## Crystals that contain aluminium and their formation energy and volume per atom

For 8 crystals that contain aluminium, we calculated the formation energy and volume per atom with PBEsol as implemented in the unnamed code.

```
crystal,structure,formation energy (eV/atom),volume per atom (Å³)
YScAl2O6,I-42m,-3.28,9.647
V6Al5Ga,C2/m,-0.22,13.773
Al3CuRu2,Cmmm,-0.60,13.041
Al3Ag,P-6m2,-0.03,16.316
AlGa2InAs2N2,Cm,-0.23,17.364
AlGa,Pm,0.02,16.738
InAlN2,Pna2_1,-0.72,12.705
Al3CoNiRh,P4mm,-0.78,12.083
```

The formation energy is highest for AlGa and lowest for YScAl2O6. Crystals with a larger volume per atom tend to have a higher formation energy as well.

A departure from this pattern appears for AlGa2InAs2N2 and Al3Ag. The volume per atom is larger for AlGa2InAs2N2 (17.364 Å³) than for Al3Ag (16.316 Å³), yet the formation energy is lower for AlGa2InAs2N2 (-0.23 eV/atom) than for Al3Ag (-0.03 eV/atom). The mean formation energy is -0.14 eV/atom among the 3 crystals that contain gallium and -1.08 eV/atom among the others.